**Lattice thermal conductivity at 300 K and lattice parameter a across a set of crystals of space group I-42m that contain tellurium**

Using the unnamed code with r2SCAN, the lattice thermal conductivity at 300 K and lattice parameter a were calculated for 9 crystals of space group I-42m that contain tellurium, and the results are collected in the table below.

```
crystal	lattice thermal conductivity at 300 K (W/(m K))	a (Å)
AlAgHg2Te4	0.9	6.4716
InAgHg2Te4	1.0	6.5451
TlAgHg2Te4	1.0	6.5649
CdAg2GeTe4	1.2	6.3607
MgAg2SnTe4	1.4	6.4313
Cu2HgGeTe4	2.7	6.1872
CdCu2GeTe4	5.4	6.1823
Cu3SbTe4	6.0	6.0776
MgCu2GeTe4	6.5	6.1671
```

In most cases, a crystal with a higher lattice thermal conductivity at 300 K has a smaller lattice parameter a. TlAgHg2Te4 and AlAgHg2Te4 go against this tendency. TlAgHg2Te4 has the higher lattice thermal conductivity at 300 K of the two (1.0 W/(m K) against 0.9 W/(m K)), but its lattice parameter a (6.5649 Å) is larger than that of AlAgHg2Te4 (6.4716 Å). The 4 crystals that contain copper have a mean lattice parameter a of 6.1536 Å, while the others have a mean lattice parameter a of 6.4747 Å.